### Crystals that contain magnesium: calculated band gap, volume per atom and effective hole mass

Here we have 10 crystals that contain magnesium, and for each of them the band gap, volume per atom and effective hole mass as calculated with optB88-vdW. The calculations were run in CP2K.

```
crystal,structure,band gap (eV),volume per atom (Å³),hole mass (mₑ)
MgPbS2,R3m,1.2,28.8,0.74
Mg4As2Se,P-6m2,0.3,28.4,0.43
MgZnSe2,P-4m2,1.6,25.5,0.32
MgZnSe2,R3m,1.4,25.4,0.30
MgBrF,P6_3/mmc,3.5,24.1,1.71
MgO,P4/mmm,1.7,15.8,3.08
Mg4ZrN4,P-43m,2.4,13.7,1.21
Mg5ZnO6,P-6m2,2.5,11.6,2.31
Mg3ZnSi4N8,P1,3.6,10.8,1.18
Mg5ZnO6,Cmmm,2.7,9.8,0.86
```

Of all the crystals listed, MgPbS2 has the largest volume per atom (28.8 Å³) and Mg5ZnO6 (Cmmm) the smallest (9.8 Å³). If we compare the band gap with the volume per atom, the one generally rises as the other falls, though not in every case. One exception is MgBrF compared with Mg4ZrN4. Although the band gap of MgBrF is larger, at 3.5 eV against 2.4 eV, its volume per atom of 24.1 Å³ is larger than the 13.7 Å³ of Mg4ZrN4.